## Table of calculated density of states near the Fermi level and density: crystals of three elements

This memo collects calculated density of states near the Fermi level and density for 14 crystals of three elements. The calculations were run with r2SCAN in the unnamed code.

```
crystal            DOS within 0.2 eV of the Fermi level (states/eV per atom)  density (g/cm³)
ZrTiSi4 (Amm2)                                                         0.209            4.496
ThLuAl6 (P-6m2)                                                        0.211            5.901
InCu2Au (P3m1)                                                         0.259           11.328
TiTa3C4 (P4/mmm)                                                       0.315           12.169
GaAu5P (P4/mmm)                                                        0.324           14.450
TaNb3C4 (Pm-3m)                                                        0.348            9.399
In3Au2Pd (R3m)                                                         0.384           10.559
TiNbN2 (I4_1/amd)                                                      0.451            6.913
Rh3Pb2S2 (R-3m)                                                        0.534            9.822
ScNbB2 (Pmn2_1)                                                        0.547            5.426
ZrRuAs (P-62m)                                                         0.609            9.016
ZrV2N3 (I4/mmm)                                                        0.616            6.482
ScInCu (P6_3/mmc)                                                      0.694            6.611
Zr3CN (R-3)                                                            0.696            6.651
```

The highest density of states near the Fermi level in the table belongs to Zr3CN (0.696 states/eV per atom), and the lowest belongs to ZrTiSi4 (0.209 states/eV per atom). There is no clear connection between the density and the density of states near the Fermi level of these crystals. Splitting the table by whether the crystals contain nitrogen gives 3 crystals with a mean density of states near the Fermi level of 0.588 states/eV per atom, and a mean of 0.403 states/eV per atom for the rest.